**Computed elastic constant C13, longitudinal speed of sound and shear modulus of crystals that contain mercury**

The table below lists the elastic constant C13, longitudinal speed of sound and shear modulus of 16 crystals that contain mercury, calculated with PBEsol in Quantum ESPRESSO 7.5.

\begin{tabular}{lrrrr}
\hline
crystal & structure & C13 (GPa) & longitudinal speed of sound (km/s) & shear modulus (GPa) \\
\hline
Zn3HgSe4 & P-4m2 & 51 & 3.868 & 23.86 \\
Zn2CdHgSe4 & R3m & 40 & 3.646 & 19.21 \\
Zn2HgTe2Se & I-4m2 & 44 & 3.457 & 19.98 \\
GaHgSbSe & R3m & 32 & 3.452 & 22.89 \\
HgAl2Se4 & I-4 & 31 & 3.446 & 20.21 \\
GaHgSbTe & R3m & 30 & 3.287 & 20.89 \\
Hg2SeS & P3m1 & 40 & 3.076 & 14.38 \\
Cd2HgTe3 & I-4m2 & 37 & 3.065 & 13.83 \\
MgHgTe2 & P6\_3mc & 27 & 3.062 & 12.12 \\
Hg4Se3S & P-4m2 & 49 & 3.025 & 14.23 \\
LiHgAs3O6 & R3 & 4 & 2.957 & 10.96 \\
MgHg2Te3 & I-4m2 & 34 & 2.941 & 12.57 \\
Hg2TeS & P-4m2 & 44 & 2.863 & 10.84 \\
Hg6Te3Se2S & P3m1 & 33 & 2.830 & 12.81 \\
Sr2Hg & I4/mmm & 13 & 2.703 & 14.29 \\
Cu2HgI4 & I-42m & 16 & 2.325 & 9.64 \\
\hline
\end{tabular}

Of all the crystals here, Zn3HgSe4 has the highest shear modulus (23.86 GPa), while Cu2HgI4 has the lowest (9.64 GPa). Looking down the columns, the crystals with the higher shear modulus usually also have the higher longitudinal speed of sound. Compare Sr2Hg and MgHgTe2: the shear modulus is higher for Sr2Hg (14.29 GPa, against 12.12 GPa), but the longitudinal speed of sound is lower (2.703 km/s, against 3.062 km/s). The same happens with GaHgSbTe and Zn2CdHgSe4. Although GaHgSbTe has a higher shear modulus than Zn2CdHgSe4 (20.89 GPa versus 19.21 GPa), it has a longitudinal speed of sound of 3.287 km/s, which is lower than the 3.646 km/s found for Zn2CdHgSe4. If you separate the 3 crystals that contain zinc from the others, the mean shear modulus comes to 21.02 GPa for them and 14.59 GPa for the rest.

Some of these crystals exist only on paper, and calculations like these don't show which of them can actually be made.